Each row is one of 16 crystals of three elements, and the columns give the Fermi velocity and density of states near the Fermi level. The numbers are calculated, using PW91 as implemented in FLEUR. Before any of this, the structures had already been relaxed with PBE.

```
crystal  structure  mean Fermi velocity (×10⁵ m/s)  DOS within 0.2 eV of the Fermi level (states/eV per atom)
TaNbC2      P4/mmm                             8.5                                                      0.342
CuAgSn2      P-3m1                            10.2                                                      0.361
Co2CuAg       P3m1                             4.6                                                      0.579
TaWGe         P3m1                             4.5                                                      0.568
TaWC          P3m1                             6.6                                                      0.338
Y2ZnPt      P4/mmm                             4.6                                                      0.596
FeCoNi2       Cmmm                             3.2                                                      0.783
NbMoN2       P-6m2                             3.8                                                      0.472
InNi2Sb       Immm                             4.9                                                      0.558
GaAuTe2       R-3m                             8.3                                                      0.523
Li2CuSn    Heusler                            10.2                                                      0.303
MoSiC2       P-4m2                             3.8                                                      0.688
NiPtGe       I-4m2                             8.2                                                      0.328
WMoN2        P-3m1                             7.2                                                      0.451
In2TeSe     P4/mmm                             8.3                                                      0.451
TaCrN2        Pmm2                             2.5                                                      0.466
```

Of all the crystals here, FeCoNi2 has the highest density of states near the Fermi level, at 0.783 states/eV per atom, and Li2CuSn has the lowest, at 0.303 states/eV per atom. Roughly speaking, the crystals with the higher Fermi velocity are the ones with the lower density of states near the Fermi level, though there are exceptions. Not every pair fits. For Y2ZnPt the Fermi velocity is 4.6 ×10⁵ m/s and for TaCrN2 it is 2.5 ×10⁵ m/s, so Y2ZnPt is ahead there. Its density of states near the Fermi level, however, is higher: 0.596 states/eV per atom for Y2ZnPt, 0.466 states/eV per atom for TaCrN2. For GaAuTe2 and NiPtGe the Fermi velocity is almost equal, 8.3 ×10⁵ m/s versus 8.2 ×10⁵ m/s. The density of states near the Fermi level is not: 0.523 states/eV per atom versus 0.328 states/eV per atom.